**Exercise: density, lattice parameter c and volume per atom for crystals of space group Pmn2_1 that contain germanium**

The density, lattice parameter c and volume per atom of 8 crystals of space group Pmn2_1 that contain germanium were calculated with PBEsol. The program was SIESTA. The results are in the table.

| crystal | density (g/cm³) | c (Å) | volume per atom (Å³) |
|---|---|---|---|
| SnGeSiC | 5.608 | 5.0367 | 17.13 |
| NiPdGe2 | 8.750 | 5.9957 | 14.72 |
| MgNi2AgGe2 | 7.344 | 6.8020 | 14.88 |
| NiPdSiGe | 7.883 | 5.9596 | 14.00 |
| AuRuGe2 | 11.226 | 6.3486 | 16.39 |
| Pt4SiGe | 16.234 | 7.6903 | 15.02 |
| Ti2Ni2PtGe | 9.422 | 7.2884 | 14.12 |
| Pd4SiGe | 10.051 | 7.4650 | 14.49 |

There is a trend. A higher density tends to go with a larger lattice parameter c. NiPdGe2 has a higher density than MgNi2AgGe2 (8.750 g/cm³ against 7.344 g/cm³). Yet its lattice parameter c is smaller: 5.9957 Å against 6.8020 Å.

A calculation like this does not show that a crystal can be made. Some of these crystals exist only on paper.